We calculated the density and mean nearest-neighbour distance of 9 crystals that contain tin with PET-OMat-S, using UPET. The results are given in the table. The mean atomic mass is not a calculated result. It follows from the formula.

```
crystal,density (g/cm³),mean atomic mass (u),mean nearest-neighbour distance (Å)
Si9Sn (I-4),2.85,37.1,2.3891
BaAl2SnO6 (R32),5.87,40.6,2.0140
Si6GeSn (P-42m),3.33,45.0,2.4205
InSnO4 (I-4m2),5.46,49.6,2.0904
SnO2 (R32),3.13,50.2,1.9618
NiSn (R-3m),8.57,88.7,2.6760
Cu3Ag3Sn2 (Amm2),9.09,94.0,2.7523
SnPb2TeSe2 (Imm2),7.26,136.4,3.0668
SnPb (P4/nmm),9.02,163.0,3.4026
```

Where the mean atomic mass is higher, the density is usually higher too. Compare SnO2 and BaAl2SnO6. The mean atomic mass is 50.2 u for SnO2 and 40.6 u for BaAl2SnO6. The density of SnO2, 3.13 g/cm³, is nevertheless lower than that of BaAl2SnO6, 5.87 g/cm³. The lower density of SnO2 relative to BaAl2SnO6 comes from the room its atoms take up. Its volume per atom is 26.6 Å³, compared with 11.5 Å³ for BaAl2SnO6. This outweighs the higher mean atomic mass of SnO2.